Table of volume per atom and formation energy for crystals of space group R3m that contain sulfur

I ran MACE-MPA-0 calculations in MACE on 13 crystals of space group R3m that contain sulfur to get their volume per atom and formation energy. The table gives the results. The mean atomic mass is determined by the formula and is not a computed result. I cannot tell from these calculations whether every one of these crystals can be made. Some are known only on paper.

```
crystal     volume per atom (Å³)  mean atomic mass (u)  formation energy (eV/atom)
Zn2Cd2HgS5                  23.9                  71.6                       -0.58
Cd7Se5S2                    29.1                  89.0                       -0.63
LiInS2                      21.0                  46.5                       -0.86
Zn5SeS4                     20.9                  53.4                       -0.79
ZnPbTeS                     30.8                 108.1                       -0.37
Zn7Se3S4                    21.7                  58.8                       -0.77
MgZn4S5                     20.8                  44.6                       -0.93
BiSbS3                      24.9                  85.4                        0.33
MgZn4SeS4                   21.5                  49.3                       -0.90
Zn3Hg2Se4S                  25.7                  94.5                       -0.50
SrNb3S6                     20.0                  55.9                       -0.96
MgCdS2                      24.7                  50.2                       -1.03
Pt3Pb2TeS                   23.6                 165.6                       -0.27
```

Where the volume per atom is larger, the mean atomic mass tends to be higher too, with some exceptions. Compare Cd7Se5S2 with Pt3Pb2TeS: the first has the larger volume per atom (29.1 Å³ against 23.6 Å³) and still the lower mean atomic mass (89.0 u against 165.6 u).